Maximum shift of a host atom and outward shift of the neighbours of germanium vacancies

The table lists the maximum shift of a host atom and outward shift of the neighbours of 11 germanium vacancies, calculated with GFN1-xTB in tblite 0.8.0.

| crystal | crystal structure | defect | max. shift of a host atom (Å) | mean outward shift of neighbours (Å) |
|---|---|---|---|---|
| Ge | Pm-3m | Ge vacancy, cell of 31 atoms | 0.128 | 0.1 |
| Ge3C | P-4m2 | Ge vacancy (next to 2 C and 2 Ge), cell of 31 atoms | 0.342 | 0.0 |
| Ge2Sn | P3m1 | Ge vacancy (site 7 of 8), cell of 35 atoms | 0.130 | 0.0 |
| Si3Ge5 | Pmm2 | Ge vacancy (site 3 of 4), +0.75% biaxial strain in the (100) plane, cell of 31 atoms | 0.272 | -0.1 |
| Ge7Pb | P3m1 | Ge vacancy (site 2 of 7), cell of 31 atoms | 0.133 | -0.1 |
| SiGe7 | P-42m | Ge vacancy (site 1 of 3), −1.5% biaxial strain in the (001) plane, cell of 31 atoms | 0.295 | -0.2 |
| SiGe | Amm2 | Ge vacancy (next to 2 Ge and 2 Si), −1.2% biaxial strain in the (100) plane, cell of 31 atoms | 0.328 | -0.3 |
| SiGe2Sn | Pm | Ge vacancy (site 6 of 6), cell of 23 atoms | 0.634 | -0.3 |
| Si6GeSn | Pm | Ge vacancy, cell of 31 atoms | 1.304 | -0.5 |
| Si3Ge2SnC2 | P3m1 | Ge vacancy (site 1 of 2), cell of 31 atoms | 0.637 | -0.6 |
| SiGeSn2 | P3m1 | Ge vacancy (next to 4 Sn), cell of 31 atoms | 0.794 | -0.7 |

Where the maximum shift of a host atom is larger, the outward shift of the neighbours is usually smaller. Not all crystals follow this. The Ge vacancy in Ge3C has a larger maximum shift of a host atom than the Ge vacancy in Si3Ge5 (0.342 Å against 0.272 Å) but a larger outward shift of the neighbours (0.0 Å against -0.1 Å). The maximum shift of a host atom averages 0.700 Å among the 5 crystals that contain tin and 0.250 Å among the rest.